### Data on lattice parameter a and formation energy for crystals with the wurtzite structure that contain sulfur

This table gives the lattice parameter a and formation energy of 6 crystals with the wurtzite structure that contain sulfur. Every value was computed with PET-MAD-S 1.6 using UPET 0.3.1.

```
crystal  a (Å)  formation energy (eV/atom)
GeS       4.57                       -0.05
InS       3.81                       -0.41
CdS       4.17                       -0.83
HfS       3.39                       -1.13
ZnS       3.81                       -1.02
HgS       4.20                       -0.23
```

Sorting by lattice parameter a shows a tendency: the larger the lattice parameter a, the higher the formation energy, with some departures. For CdS (lattice parameter a 4.17 Å, formation energy -0.83 eV/atom) and InS (lattice parameter a 3.81 Å, formation energy -0.41 eV/atom), the tendency fails: the larger lattice parameter a belongs to CdS, yet its formation energy is lower.